Calculated density of states near the Fermi level, degree of spin polarisation near the Fermi level and maximum atomic spin moment for crystals that contain copper

The table lists the density of states near the Fermi level, degree of spin polarisation near the Fermi level and maximum atomic spin moment of 8 crystals that contain copper, calculated with PBEsol in VASP.

| crystal | structure | DOS within 0.2 eV of the Fermi level (states/eV per atom) | degree of spin polarisation (%) | max. spin moment of an atom (μB) |
|---|---|---|---|---|
| CuRh2 | I4/mcm | 1.548 | 5 | 0.666 |
| ZnCuO2 | I4_1/amd | 0.530 | 14 | 0.326 |
| Mn2Cu3 | C2/m | 0.743 | 27 | 3.030 |
| TiCu3O4 | P2/m | 0.184 | 33 | 0.498 |
| Co5Cu | P-62m | 0.748 | 60 | 1.593 |
| Co3Ni4Cu | P2/m | 1.102 | 73 | 1.655 |
| TbInCu | P-62m | 2.835 | 83 | 5.772 |
| MgCuO2 | Pmc2_1 | 0.636 | 91 | 0.605 |

Among these crystals, the density of states near the Fermi level is highest for TbInCu (2.835 states/eV per atom) and lowest for TiCu3O4 (0.184 states/eV per atom). As a tendency, the density of states near the Fermi level increases with the maximum atomic spin moment, so crystals with a larger maximum atomic spin moment mostly show a higher density of states near the Fermi level. Compared with CuRh2, Mn2Cu3 has a larger maximum atomic spin moment (3.030 μB against 0.666 μB) but a lower density of states near the Fermi level (0.743 states/eV per atom against 1.548 states/eV per atom), which runs against the trend. The 3 crystals that contain oxygen have a mean density of states near the Fermi level of 0.450 states/eV per atom, while the others have one of 1.395 states/eV per atom.